Densities of states near the Fermi level across a set of crystals of three elements

In this section we turn to 12 crystals of three elements, whose densities of states near the Fermi level were calculated with r2SCAN using VASP and are set out in the table below. It should be said that the structures were not relaxed in these calculations but had been relaxed beforehand with PBEsol. The mean atomic mass is listed alongside the calculated values, although it follows simply from the composition given by the formula.

\begin{tabular}{lrrr}
\hline
crystal & structure & mean atomic mass (u) & DOS within 0.2 eV of the Fermi level (states/eV per atom) \\
\hline
ScZrPt4 & F-43m & 152.8 & 0.66 \\
NiAg2Sn & Pmn2\_1 & 98.3 & 0.44 \\
NiPtSi & Pm & 94.0 & 0.22 \\
Co5CuPt2 & P3m1 & 93.5 & 0.75 \\
ZrRuSi & P-62m & 73.5 & 0.40 \\
AlNiCu2 & R-3m & 53.2 & 0.58 \\
Co2BrN & P3m1 & 52.9 & 0.47 \\
K2TaCl6 & Fm-3m & 52.4 & 0.80 \\
LiAl2Ru & Heusler & 40.5 & 0.36 \\
Ti4PC & I-4m2 & 39.1 & 0.74 \\
NbMoO5 & I4mm & 38.4 & 0.28 \\
Ti4CN3 & P4/mmm & 30.7 & 0.37 \\
\hline
\end{tabular}

In this table the density of states near the Fermi level does not follow the mean atomic mass in any evident manner. A similar mean atomic mass does not imply a similar density of states near the Fermi level, as NiPtSi and Co5CuPt2 show: their mean atomic masses of 94.0 u and 93.5 u nearly coincide, while their densities of states near the Fermi level are 0.22 states/eV per atom and 0.75 states/eV per atom.